The table below gives the volume per atom and formation energy of 8 crystals that contain barium, calculated with PBEsol in Quantum ESPRESSO 7.5. The mean atomic mass in the table is not a result of the calculations. It follows directly from the formula.

| crystal | mean atomic mass (u) | volume per atom (Å³) | formation energy (eV/atom) |
|---|---|---|---|
| Ba3LiN (P6_3/mmc) | 86.6 | 38.81 | -0.32 |
| BaAgP (P6_3/mmc) | 92.1 | 25.17 | -0.77 |
| Ba2AuP (Heusler) | 125.7 | 29.21 | -0.86 |
| Ba2SbF (P4/mmm) | 103.9 | 33.63 | -2.06 |
| BaS (rock salt) | 84.7 | 31.89 | -2.14 |
| BaCaBr2F2 (R3m) | 62.5 | 25.61 | -3.01 |
| Ba3Ta2O8 (R-3m) | 69.4 | 17.19 | -3.01 |
| BaSrScTaO6 (P4_2/mmc) | 54.7 | 13.38 | -3.29 |

The formation energy and the mean atomic mass tend to rise together: crystals with a higher formation energy mostly show a higher mean atomic mass. For Ba3LiN and Ba2AuP the tendency is reversed. The formation energy is -0.32 eV/atom for Ba3LiN and -0.86 eV/atom for Ba2AuP, while the mean atomic mass is 86.6 u and 125.7 u, so that the mean atomic mass of Ba3LiN is lower despite its higher formation energy. The formation energy is highest for Ba3LiN and lowest for BaSrScTaO6, at -0.32 eV/atom and -3.29 eV/atom.